**Bulk modulus and Young's modulus for a set of crystals that contain scandium**

Here you find 16 crystals that contain scandium with their bulk modulus and Young's modulus, all calculated with PBE using GPAW.

```
crystal,structure,bulk modulus (GPa),Young's modulus (GPa)
Sc2InN3,P-3m1,188.8,289.8
YSc2InN4,Cmmm,178.4,277.2
Y2ScInN4,Cm,157.7,235.2
Sc2AlInN4,Cmmm,192.9,327.3
ScGa3,Cu3Au type,73.1,94.6
ScTaO4,Cmmm,188.5,242.4
ScAlO3,R3c,181.7,252.3
Sc3SnB,Pm-3m,83.9,163.8
Sc2PBr2Cl,Pmmm,56.5,82.7
ScPtSb,half-Heusler,112.4,138.4
YSc2N3,P-3m1,182.8,329.6
ScPt3,Cu3Au type,197.6,238.8
ScZn2Au,Heusler,100.4,98.7
ScCd,CsCl type,68.2,85.9
NaScTeS,R3m,41.5,63.8
ScAl2,cubic Laves,88.5,164.8
```

No crystal in the table has a Young's modulus above that of YSc2N3 (329.6 GPa) or below that of NaScTeS (63.8 GPa). On the whole, Young's modulus rises with bulk modulus in this table, though not in every case. Among the exceptions I count ScPt3 and YSc2N3. Here the crystal with the higher bulk modulus, ScPt3 (197.6 GPa against 182.8 GPa), has the lower Young's modulus (238.8 GPa against 329.6 GPa). The 5 crystals that contain nitrogen have a mean Young's modulus of 291.8 GPa. For the others the mean is 147.8 GPa. Whether all of these crystals can be made is not something these calculations show. Some of them exist only on paper.